Calculations with PBE in SIESTA 5.4.2 supply the effective electron mass and formation energy of the 11 crystals of four elements gathered in the following table. The mean atomic mass is given by the chemical formula alone and was not calculated.

\begin{tabular}{lrrr}
\hline
crystal & electron mass (mₑ) & formation energy (eV/atom) & mean atomic mass (u) \\
\hline
Cs2SnI4Br2 (Imm2) & 0.3 & -1.3006 & 117 \\
LuAlGa2O6 (R3) & 0.3 & -2.4649 & 44 \\
AlGaIn2O6 (R3) & 0.2 & -1.9099 & 42 \\
LaMgScO4 (I4mm) & 0.7 & -3.0234 & 39 \\
MgMnSO (Cm) & 0.3 & -1.3745 & 32 \\
ScAl2Ga2N5 (P-1) & 0.5 & -0.9898 & 31 \\
ZnAl4CdO8 (C2/m) & 0.3 & -2.3402 & 30 \\
Na2MgMn3O8 (R-3m) & 1.5 & -2.0212 & 26 \\
GaCuC2O6 (R-3) & 0.9 & -1.2355 & 25 \\
Li4SiCS6 (C2) & 1.2 & -0.8147 & 22 \\
Ca2Li2Mg2O5 (P-3m1) & 0.9 & -2.5622 & 20 \\
\hline
\end{tabular}

As a rule, the effective electron mass tends to be smaller where the mean atomic mass is higher. An exception appears with LaMgScO4 and ZnAl4CdO8. Although LaMgScO4 has the higher mean atomic mass (39 u against 30 u), its effective electron mass of 0.7 mₑ is larger than the 0.3 mₑ of ZnAl4CdO8. Between AlGaIn2O6 and Na2MgMn3O8 lies the full spread in effective electron mass, from 0.2 mₑ to 1.5 mₑ.